**Crystals of space group R3m that contain phosphorus: volume per atom and density**

Table lists 16 crystals of space group R3m that contain phosphorus with volume per atom and density, calculated with HSE06 in the unnamed code. Note on mean atomic mass: derived from the formula only.

| crystal | volume per atom (Å³) | mean atomic mass (u) | density (g/cm³) |
|---|---|---|---|
| B5As2PN2 | 10.03 | 26.3 | 4.35 |
| GaIn3Sb2P2 | 28.67 | 90.0 | 5.21 |
| ZnSnAsP | 24.20 | 72.5 | 4.97 |
| Ga5As2PN2 | 17.50 | 55.7 | 5.29 |
| Ga5Sb3P2 | 25.38 | 77.6 | 5.08 |
| Al5As2PN2 | 16.94 | 34.4 | 3.37 |
| In5As2PN2 | 22.26 | 78.3 | 5.84 |
| AlGaIn2P4 | 23.00 | 56.3 | 4.06 |
| Al5Sb3P2 | 25.59 | 56.2 | 3.65 |
| CdSnAsP | 27.20 | 84.3 | 5.14 |
| ZnAlPS | 20.21 | 38.8 | 3.19 |
| Al2Ga3SbP4 | 22.00 | 50.9 | 3.84 |
| In5Sb3P2 | 31.16 | 100.1 | 5.34 |
| Al2In3P5 | 23.54 | 55.3 | 3.90 |
| AlGa4P4N | 18.32 | 44.4 | 4.02 |
| ZnInPTe | 27.25 | 84.7 | 5.16 |

Where the mean atomic mass is higher, the volume per atom is mostly larger too. In5As2PN2 and Al5Sb3P2 go against the trend. Mean atomic mass: 78.3 u and 56.2 u. Volume per atom: 22.26 Å³ and 25.59 Å³, so the volume per atom of In5As2PN2 is smaller.

Ga5As2PN2 and ZnAlPS also go against the trend: Ga5As2PN2 has the higher mean atomic mass (55.7 u vs. 38.8 u), but its volume per atom is smaller (17.50 Å³ vs. 20.21 Å³). The largest volume per atom belongs to In5Sb3P2 (31.16 Å³) and the smallest to B5As2PN2 (10.03 Å³).